Crystals of four elements: computed volume per atom and band gap

Calculations with r2SCAN50, carried out in VASP 6.6.1, give the volume per atom and band gap of the 6 crystals of four elements listed below. No calculation is needed for the mean atomic mass, which is given by the formula.

<table>
<tr><th>crystal</th><th>structure</th><th>volume per atom (Å³)</th><th>band gap (eV)</th><th>mean atomic mass (u)</th></tr>
<tr><td>GaHgSbSe</td><td>R3m</td><td>27.902</td><td>2.4</td><td>118</td></tr>
<tr><td>GaHgSbS</td><td>R3m</td><td>26.488</td><td>2.4</td><td>106</td></tr>
<tr><td>GaHgSbTe</td><td>R3m</td><td>30.513</td><td>2.5</td><td>130</td></tr>
<tr><td>CdCu2SnSe4</td><td>I-42m</td><td>24.384</td><td>3.4</td><td>84</td></tr>
<tr><td>MgHgSn2As4</td><td>I-4</td><td>26.791</td><td>2.6</td><td>95</td></tr>
<tr><td>KLiTa2O6</td><td>R3</td><td>12.048</td><td>7.6</td><td>50</td></tr>
</table>

Taken on their own, the 3 crystals that contain gallium give a mean band gap of 2.4 eV, against 4.5 eV for the rest. A tendency can be seen for the mean atomic mass to be lower in crystals whose band gap is larger. For GaHgSbTe and GaHgSbS the tendency does not hold. With 2.5 eV, the band gap of GaHgSbTe is larger than the 2.4 eV of GaHgSbS, yet its mean atomic mass, 130 u, is higher than 106 u.